Calculated density and Poisson's ratio of crystals that contain calcium

This section collects density and Poisson's ratio for 14 crystals that contain calcium. The values are results of MACE-MPA-0 calculations carried out with MACE.

| crystal | structure | density (g/cm³) | Poisson's ratio |
|---|---|---|---|
| SrCaRu2O6 | P4/mmm | 5.7 | 0.3712 |
| CaZn6O7 | Imm2 | 4.9 | 0.3674 |
| Ca4As2Se | P-6m2 | 2.5 | 0.3459 |
| BaCaC2O6 | R-3m | 3.4 | 0.3377 |
| CaMgAl4O8 | F-43m | 3.4 | 0.3322 |
| KCa4AsO3 | P-6m2 | 2.5 | 0.3211 |
| CaMg2Ni3H9 | P-3m1 | 3.8 | 0.3061 |
| CaCu2GeTe4 | Aem2 | 5.3 | 0.2897 |
| SrCaZn5Ni5 | Cmm2 | 6.5 | 0.2848 |
| CsRbCa2Y2Te6 | C2/m | 4.2 | 0.2848 |
| CaLi6Cl8 | Fm-3m | 2.1 | 0.2543 |
| Ca2OsH6 | Fm-3m | 4.8 | 0.2229 |
| Ca6SiBiN2 | Fm-3m | 3.5 | 0.2106 |
| Ca3CO | Pm-3m | 2.6 | 0.1952 |

Among these crystals, SrCaRu2O6 has the highest Poisson's ratio (0.3712), while Ca3CO has the lowest (0.1952). No clear connection between the Poisson's ratio and the density can be seen in these data.